Crystals of space group P2_1/m that contain nickel, with calculated transverse speed of sound, bulk modulus and density

The table lists transverse speed of sound, bulk modulus and density for 8 crystals of space group P2_1/m that contain nickel. All values were calculated with PET-OMat-S in UPET.

| crystal | transverse speed of sound (km/s) | bulk modulus (GPa) | density (g/cm³) |
|---|---|---|---|
| Ni4SiGe3 | 2.70 | 139.2 | 7.522 |
| Ni6MoSn | 2.73 | 189.6 | 9.523 |
| CoNi2IrSi4 | 3.05 | 176.0 | 7.815 |
| NbNi6Mo | 3.08 | 218.8 | 9.298 |
| ZrHfNiP | 3.11 | 156.0 | 9.063 |
| AlCo2Ni | 3.25 | 159.7 | 7.352 |
| Ti2Ni2SiGe | 3.54 | 159.9 | 6.394 |
| CoNiB2 | 4.09 | 273.8 | 7.308 |

Density and transverse speed of sound tend to move in opposite directions. Where the density is higher, the transverse speed of sound is mostly lower. NbNi6Mo goes against this: its density is higher than that of Ni4SiGe3 (9.298 g/cm³ against 7.522 g/cm³), yet its transverse speed of sound is higher (3.08 km/s against 2.70 km/s). The density is almost equal for AlCo2Ni (7.352 g/cm³) and CoNiB2 (7.308 g/cm³). The transverse speed of sound is not: 3.25 km/s against 4.09 km/s. Mean transverse speed of sound: 3.46 km/s for the 3 crystals that contain cobalt, 3.03 km/s for the rest.